# Computed density and density of states near the Fermi level of crystals of space group I4/mcm

For 20 crystals of space group I4/mcm, I calculated the density and density of states near the Fermi level with PBE in GPAW 26.7.0, and the results are in the table below. Unlike the other columns, the mean atomic mass is simply worked out from the formula.

```
crystal  density (g/cm³)  DOS within 0.2 eV of the Fermi level (states/eV per atom)  mean atomic mass (u)
ZnAl2              3.973                                                        0.4                    40
Al2Cu              4.339                                                        0.3                    39
CsAgF3             5.218                                                        0.2                    60
ZnGa2              6.311                                                        0.3                    68
SrRuO3             6.346                                                        0.4                    47
ZnIn2              7.109                                                        0.4                    98
AgAs2              7.126                                                        0.4                    86
Zr2Ni              7.263                                                        1.1                    80
ZnCd2              7.867                                                        0.3                    97
CrSb2              8.034                                                        0.5                    99
Ni2B               8.066                                                        0.6                    43
Ga2Au              9.959                                                        0.3                   112
ZnPb2             10.039                                                        0.4                   160
Ga2Pt             10.885                                                        0.4                   112
Hf2Ga             11.806                                                        1.0                   142
PdPb2             11.890                                                        0.5                   174
AuPb2             12.576                                                        0.4                   204
Ta2Si             13.266                                                        0.6                   130
Ta2Ni             14.778                                                        1.0                   140
W2B               16.882                                                        0.6                   126
```

There is a tendency for a higher density to come with a higher mean atomic mass. Against this, Ni2B has a higher density than ZnIn2 (8.066 g/cm³ against 7.109 g/cm³), while its mean atomic mass is lower: 43 u against 98 u. The lower density of ZnIn2 comes entirely from the space its atoms occupy. Each takes 22.969 Å³ on average, while those of Ni2B take 8.797 Å³, and this difference outweighs the heavier atoms of ZnIn2. The highest density belongs to W2B (16.882 g/cm³), while ZnAl2 has the lowest (3.973 g/cm³). Each step down the group in ZnAl2 3.973 g/cm³, ZnGa2 6.311 g/cm³, ZnIn2 7.109 g/cm³ gives a higher value of the density.